Summary of density of states near the Fermi level and mean nearest-neighbour distance for single layers

The following table gives the density of states near the Fermi level and mean nearest-neighbour distance of 11 single layers, as calculated in SIESTA with LDA.

| crystal | DOS within 0.2 eV of the Fermi level (states/eV per atom) | mean nearest-neighbour distance (Å) |
|---|---|---|
| TiSnSe3S | 0.20 | 2.518 |
| CuS | 1.06 | 2.275 |
| IrO2 | 0.82 | 1.994 |
| Re2TeSeS2 | 0.25 | 2.449 |
| CrPI | 0.67 | 2.466 |
| CdSnTeSe | 0.26 | 2.744 |
| RuO2 | 0.97 | 1.973 |
| TiGePTe2 | 0.44 | 2.645 |
| VSnSe2S2 | 0.47 | 2.425 |
| ZrSe3 | 0.17 | 2.574 |
| TiSnSe4 | 0.22 | 2.580 |

Of the crystals in the table, CdSnTeSe has the largest mean nearest-neighbour distance, at 2.744 Å, and RuO2 has the smallest, at 1.973 Å. In most cases, a larger mean nearest-neighbour distance goes together with a lower density of states near the Fermi level. One exception: CdSnTeSe has a larger mean nearest-neighbour distance than TiSnSe3S (2.744 Å against 2.518 Å), while the density of states near the Fermi level of CdSnTeSe is higher (0.26 states/eV per atom against 0.20 states/eV per atom). Although Re2TeSeS2 and CrPI share almost the same mean nearest-neighbour distance (2.449 Å against 2.466 Å), the density of states near the Fermi level of Re2TeSeS2 is 0.25 states/eV per atom and that of CrPI is 0.67 states/eV per atom.